Calculated values of density and volume per atom are given for 8 crystals that contain tellurium. The calculations used PBE+D3 in CP2K 2026.2.

```
crystal,density (g/cm³),volume per atom (Å³)
MgTe (zinc blende),3.745,33.67
MgZnTe2 (Cm),4.593,31.17
TeO2 (Pmc2_1),5.548,15.92
Zn3CdTe4 (P-43m),5.594,30.39
Te2Se (C2),6.000,30.83
TeSe3 (Im-3m),6.111,24.76
Cd2HgTe2Se (I-4m2),6.356,33.08
CdTe (P6_222),6.385,31.21
```

No clear link between the density and the volume per atom appears in these data. To obtain density in g/cm³, divide the mean atomic mass (u) by the volume per atom (Å³) and multiply by 1.6605. Of all the entries, CdTe has the highest density, at 6.385 g/cm³. The lowest density, 3.745 g/cm³, is found for MgTe.